We calculated the defect formation energy, density of states near the Fermi level and maximum shift of a host atom of 10 carbon interstitials. The method was PBE, and the program was VASP. The results are in the table.

```
crystal,crystal structure,defect,defect formation energy (eV),DOS within 0.4 eV of the Fermi level (states/eV per atom),max. shift of a host atom (Å)
ScTaC2,R-3m,"C interstitial, cell of 29 atoms",3.48,0.20,0.443
HfMoN2,P-6m2,"C interstitial, cell of 37 atoms",4.31,0.30,0.776
Hf3TiN4,I4/mmm,"C interstitial, cell of 33 atoms",4.21,0.33,0.854
Al2Cu,C2/m,"C interstitial, cell of 37 atoms",1.38,0.34,0.202
Al5Ni2,P6_3/mmc,"C interstitial, cell of 29 atoms",1.56,0.35,0.128
WP,WC type,"C interstitial, cell of 37 atoms",3.75,0.40,0.166
MoN,P6_3mc,"C interstitial, cell of 33 atoms",3.62,0.42,0.824
TiAl2,I4_1/amd,"C interstitial, cell of 25 atoms",0.19,0.46,0.102
Zr3O,P6_322,"C interstitial, cell of 25 atoms",-1.71,0.69,0.048
Fe3N,P6_322,"C interstitial, cell of 25 atoms",0.39,0.91,0.083
```

The C interstitial in HfMoN2 had the highest defect formation energy in the table, 4.31 eV. The C interstitial in Zr3O had the lowest, -1.71 eV. We saw a tendency in the table. Where the maximum shift of a host atom was larger, the defect formation energy was mostly higher too. An exception appeared with the C interstitial in ScTaC2. Its maximum shift of a host atom of 0.443 Å exceeded the 0.166 Å of the C interstitial in WP. Its defect formation energy of 3.48 eV was nonetheless lower than that of the C interstitial in WP, which was 3.75 eV.

Neutral defects were used. Each energy counted atoms as exchanged with the pure elements.